**Calculated density of states near the Fermi level and change in volume per atom for point defects in crystals that contain copper**

The table lists density of states near the Fermi level and change in volume per atom for 9 point defects in crystals that contain copper, all calculated with PBEsol in VASP.

| crystal | crystal structure | defect | DOS within 0.4 eV of the Fermi level (states/eV per atom) | change in volume (%) |
|---|---|---|---|---|
| CdCuSe2 | R3m | 12.5% Cl | 0.504 | 1.254 |
| ZrCuSiAs | P4/nmm | 12.5% Ga | 0.197 | 0.225 |
| Zn4Ni3Cu | I4/mmm | 8.33% Ag, +1.6% biaxial strain in the (001) plane | 0.402 | 1.733 |
| Al4CuPt3 | R3 | In-doped, cell of 32 atoms | 0.215 | 1.672 |
| Cu3Au3Sn5Bi | P3m1 | 11.1% Ag | 0.360 | 0.037 |
| Al4CuPt | R-3m | Cd-doped, cell of 24 atoms | 0.350 | 1.691 |
| Ba2Cu2SbP | P-6m2 | Ge-doped, cell of 24 atoms | 0.269 | -1.351 |
| CoCu2Ag | Pmm2 | 25% Li | 0.804 | -2.872 |
| CuAsS | Pnma | 12.5% Zn | 0.129 | 1.190 |

The highest density of states near the Fermi level in the table is that of CoCu2Ag with 25% Li (0.804 states/eV per atom), the lowest that of CuAsS with 12.5% Zn (0.129 states/eV per atom). The density of states near the Fermi level does not follow the change in volume per atom in any obvious way across these crystals.